## On the gap between filled and empty levels and maximum atomic spin moment of point defects in crystals that contain oxygen

This section records the gap between filled and empty levels and maximum atomic spin moment calculated for 6 point defects in crystals that contain oxygen. All values came from r2SCAN+D4 calculations carried out in the unnamed plane-wave code. The structures used here had previously been relaxed with PBE.

```
crystal    crystal structure                                     defect  gap between filled and empty levels (eV)  max. spin moment of an atom (μB)
GaInO3                   R-3                  N-doped, cell of 40 atoms                                     1.324                              0.62
Mg2ZnO3                 Immm                                   6.67% As                                     0.470                              0.29
CuAsH2O4              Pna2_1  H vacancy (site 2 of 2), cell of 31 atoms                                     0.032                              0.25
Ca4BiPO                 I4mm                P vacancy, cell of 34 atoms                                     0.000                              0.10
KBrO3                    R3m          Br interstitial, cell of 46 atoms                                     1.255                              0.43
Al2GaInO6                 Cm                 Hg-doped, cell of 30 atoms                                     0.256                              0.19
```

The table showed a tendency for the gap between filled and empty levels to be larger in crystals where the maximum atomic spin moment was larger. Compared with Hg-doped Al2GaInO6, the H vacancy in CuAsH2O4 had a larger maximum atomic spin moment, 0.25 μB against 0.19 μB, and yet a smaller gap between filled and empty levels, 0.032 eV against 0.256 eV, contrary to the tendency. No crystal in the table exceeded N-doped GaInO3 in gap between filled and empty levels (1.324 eV), and none fell below the P vacancy in Ca4BiPO (0.000 eV).